For 10 crystals that contain selenium, the effective electron mass, mean nearest-neighbour distance, band gap and formation energy were calculated with PBEsol using VASP 6.6.1, and the values are given below.

\begin{tabular}{lrrrrr}
\hline
crystal & structure & electron mass (mₑ) & mean nearest-neighbour distance (Å) & band gap (eV) & formation energy (eV/atom) \\
\hline
SnSeS & I2\_12\_12\_1 & 0.2 & 2.46 & 1.4 & -0.29 \\
BeAg2SnSe4 & I-4 & 0.1 & 2.37 & 0.4 & -0.34 \\
LiAsSe2 & Cm & 0.1 & 2.47 & 0.4 & -0.56 \\
MgZn3Te2Se2 & C2 & 0.1 & 2.51 & 1.4 & -0.63 \\
Zn5TeSe2S2 & I-4m2 & 0.1 & 2.41 & 1.1 & -0.64 \\
Na6B2Se5S & P1 & 1.3 & 2.35 & 2.0 & -0.80 \\
Mg3ZnSe2S2 & P3m1 & 0.2 & 2.45 & 2.0 & -1.14 \\
Cs4H4Se3SO16 & P1 & 0.7 & 1.62 & 3.7 & -1.32 \\
Cs2H2SeSO8 & Pc & 0.9 & 1.60 & 3.9 & -1.44 \\
Mg2GeSe2O2 & Cm & 0.3 & 2.00 & 0.6 & -1.46 \\
\hline
\end{tabular}

The mean effective electron mass is 0.6 mₑ for the 6 crystals that contain sulfur and 0.1 mₑ for all others. Where the effective electron mass is larger, the mean nearest-neighbour distance is mostly smaller. One exception is given by SnSeS, whose effective electron mass (0.2 mₑ) is larger than that of BeAg2SnSe4 (0.1 mₑ) while its mean nearest-neighbour distance (2.46 Å) is larger than that of BeAg2SnSe4 (2.37 Å).

Band gaps calculated with PBEsol are usually smaller than measured ones.